**Bulk modulus, Poisson's ratio and transverse speed of sound of crystals of space group Amm2**

Listed below are the bulk modulus, Poisson's ratio and transverse speed of sound of 14 crystals of space group Amm2. The values were calculated with MACE 0.3.16 at the MACE-MPA-0 level. It is not shown by such calculations that all of these crystals can be produced, and several are known only from theory.

```
crystal     bulk modulus (GPa)  Poisson's ratio  transverse speed of sound (km/s)
BaSrCu2Ge6               53.72            0.331                             1.832
ZrTiPb2O6                65.00            0.328                             1.865
MgSnSeC                  70.05            0.321                             2.478
ZrSiPb2O6                80.63            0.311                             2.174
BaSiO3                   81.58            0.246                             3.136
Ga12CoIr3               112.35            0.305                             2.399
CrW2As2C                130.44            0.334                             2.059
Al3CoNiCu               136.95            0.324                             3.067
Pd5PtSi3                183.07            0.373                             2.221
CaMgTi4O8               187.95            0.335                             4.029
TaCrH                   200.93            0.321                             2.580
Co5NiSi3                206.21            0.346                             3.129
Ti4V4CN7                264.24            0.274                             4.933
RuW3Mo2                 287.27            0.349                             2.530
```

A higher transverse speed of sound is generally accompanied by a higher bulk modulus, although the trend is not strict. An exception is provided by MgSnSeC and CrW2As2C: MgSnSeC has the higher transverse speed of sound (2.478 km/s against 2.059 km/s), yet its bulk modulus is lower (70.05 GPa against 130.44 GPa). BaSiO3 and Co5NiSi3 have nearly the same transverse speed of sound (3.136 km/s and 3.129 km/s) but clearly different bulk moduli (81.58 GPa and 206.21 GPa). The highest transverse speed of sound is found for Ti4V4CN7 (4.933 km/s), the lowest for BaSrCu2Ge6 (1.832 km/s).